**Calculated net spin moment per atom and band gap on the k-point mesh for crystals of space group C2/m**

I ran 13 crystals of space group C2/m through VASP at the r2SCAN level. The table gives their net spin moment per atom and band gap on the k-point mesh. The structures were relaxed with PBE+U before these calculations. A gap below 0.1 eV counts as zero. The mean atomic mass follows from the formula alone. The calculations don't give it.

\begin{tabular}{lrrr}
\hline
crystal & mean atomic mass (u) & net moment per atom (μB) & gap on the k-point mesh (eV) \\
\hline
V3CrCdO10 & 32 & 0.200 & 0.8 \\
VCoPb2O6 & 62 & 0.000 & 0.5 \\
Li5NiF8 & 18 & 0.214 & 0.8 \\
Na2Nb4Co2O13 & 35 & 0.286 & 1.2 \\
Rb2TaVO6 & 50 & 0.001 & 2.0 \\
Zr2FeAgF11 & 37 & 0.267 & 0.0 \\
Na3LiCr2O6 & 23 & 0.333 & 0.1 \\
Cs4Rb2Mn2O5 & 69 & 0.000 & 0.6 \\
CsVW2O8 & 57 & 0.000 & 0.0 \\
V3Fe3O8 & 32 & 0.199 & 0.0 \\
Cr9Ag2O19 & 33 & 0.600 & 0.0 \\
KTiCr2F11 & 27 & 0.400 & 1.5 \\
Zn4Fe3CoO8 & 38 & 0.064 & 0.0 \\
\hline
\end{tabular}

If you sort by net spin moment per atom, the mean atomic mass mostly drops as you go. A larger net spin moment per atom tends to mean a lower mean atomic mass. The trend breaks for Cr9Ag2O19 and Li5NiF8. Their net spin moments per atom are 0.600 μB and 0.214 μB, their mean atomic masses 33 u and 18 u. So Cr9Ag2O19 has the larger net spin moment per atom but a higher mean atomic mass. Of these crystals, 4 contain chromium. Their mean net spin moment per atom is 0.383 μB, against 0.115 μB for the rest.